Densities of states near the Fermi level of crystals of space group Pm

The densities of states near the Fermi level of 9 crystals of space group Pm, calculated at the LDA level with Quantum ESPRESSO, are listed in the table. Prior to these calculations, all structures were relaxed with PBE+D3(BJ). The values of the mean atomic mass are derived from the composition alone and are not results of the calculations.

| crystal | DOS within 0.2 eV of the Fermi level (states/eV per atom) | mean atomic mass (u) |
|---|---|---|
| ZrPtTe2Se2 | 0.164 | 117 |
| ZrHfTe2Se2 | 0.218 | 114 |
| ZrHfTe2S2 | 0.224 | 98 |
| HfVSe3S | 0.523 | 83 |
| ReWS4 | 0.441 | 83 |
| TaMoS4 | 0.449 | 68 |
| HfMoS4 | 0.543 | 67 |
| NbMoS4 | 0.480 | 53 |
| TiMoS4 | 0.581 | 45 |

Among the crystals listed, TiMoS4 exhibits the highest density of states near the Fermi level, at 0.581 states/eV per atom, while ZrPtTe2Se2 exhibits the lowest, at 0.164 states/eV per atom. In most cases, the mean atomic mass is lower where the density of states near the Fermi level is higher. An exception is provided by HfVSe3S and TaMoS4: HfVSe3S has the higher density of states near the Fermi level (0.523 states/eV per atom against 0.449 states/eV per atom), yet its mean atomic mass is higher (83 u against 68 u). When the crystals are divided according to whether they contain tellurium, mean densities of states near the Fermi level of 0.202 states/eV per atom (for the 3 that do) and 0.503 states/eV per atom (for the others) are obtained.